**Calculated values of mean nearest-neighbour distance and bulk modulus across crystals of four elements**

The table lists the mean nearest-neighbour distance and bulk modulus of 14 crystals of four elements. We calculate all values with MACE-MPA-0 in MACE.

| crystal | structure | mean nearest-neighbour distance (Å) | bulk modulus (GPa) |
|---|---|---|---|
| HfTaNbN3 | Cm | 2.2080 | 321 |
| CoPtW2P2 | Pmn2_1 | 2.2555 | 251 |
| NbIr2WO8 | Pmmm | 2.0346 | 223 |
| Ca2NbAlO6 | P4/mmm | 2.0559 | 180 |
| TaBi2SbO8 | Immm | 2.0629 | 149 |
| Pd2Pt2SiGe3 | Pm | 2.4879 | 137 |
| Ni2PdPtGe4 | Pm | 2.4207 | 122 |
| LaAlPt2Si | P4/nmm | 2.6607 | 106 |
| AuPd2SnSb | P3m1 | 2.7303 | 97 |
| Mn2CuAuSb2 | Cm | 2.6682 | 63 |
| Al2GaIn9As12 | Cm | 2.5990 | 54 |
| SrCuSO | Cmcm | 2.1589 | 54 |
| Mg2Ge2Sb3P | C2 | 2.5162 | 45 |
| Zn2CdHg2Te5 | Imm2 | 2.7541 | 37 |

A larger mean nearest-neighbour distance mostly goes with a lower bulk modulus in this set. One exception is Pd2Pt2SiGe3: its mean nearest-neighbour distance is larger than that of SrCuSO (2.4879 Å against 2.1589 Å), yet its bulk modulus is higher (137 GPa against 54 GPa). We split the table into the 3 crystals that contain niobium and the others. Their mean bulk modulus is 241 GPa and 101 GPa, respectively. The highest bulk modulus belongs to HfTaNbN3 (321 GPa) and the lowest bulk modulus to Zn2CdHg2Te5 (37 GPa).

Whether all of these crystals can be prepared remains open from such calculations, since some exist only on paper.